Calculated mean nearest-neighbour distance, density and band gap for crystals of space group Cc

For 10 crystals of space group Cc, the mean nearest-neighbour distance, density and band gap were calculated with PBEsol, using Quantum ESPRESSO, and are listed in the table.

\begin{tabular}{lrrr}
\hline
crystal & mean nearest-neighbour distance (Å) & density (g/cm³) & band gap (eV) \\
\hline
TiAlWSn3 & 2.75 & 8.478 & 0.00 \\
Nb2AsP & 2.54 & 7.407 & 0.00 \\
Na4FeO3 & 2.07 & 2.743 & 0.43 \\
RuWN2 & 2.03 & 12.567 & 0.00 \\
LiAgCS3 & 1.96 & 3.447 & 0.96 \\
Li2MnO2F & 1.94 & 3.799 & 0.30 \\
SrGa2O4 & 1.93 & 4.819 & 2.94 \\
NbCuO3 & 1.93 & 6.292 & 1.16 \\
Ga2PbO4 & 1.91 & 6.468 & 3.44 \\
LiAgCO3 & 1.55 & 4.374 & 2.04 \\
\hline
\end{tabular}

For Li2MnO2F and SrGa2O4, the mean nearest-neighbour distance is almost the same (1.94 Å against 1.93 Å), whereas the band gap differs clearly (0.30 eV against 2.94 eV). On the whole, the mean nearest-neighbour distance and the band gap move in opposite directions: a larger mean nearest-neighbour distance mostly goes with a smaller band gap.

The trend does not hold for Na4FeO3 and RuWN2. Although Na4FeO3 has a larger mean nearest-neighbour distance (2.07 Å versus 2.03 Å), its band gap is larger, at 0.43 eV compared with 0.00 eV. The mean band gap is 1.72 eV among the 6 crystals that contain oxygen and 0.24 eV among those that do not. Measured band gaps are usually larger than those calculated with PBEsol.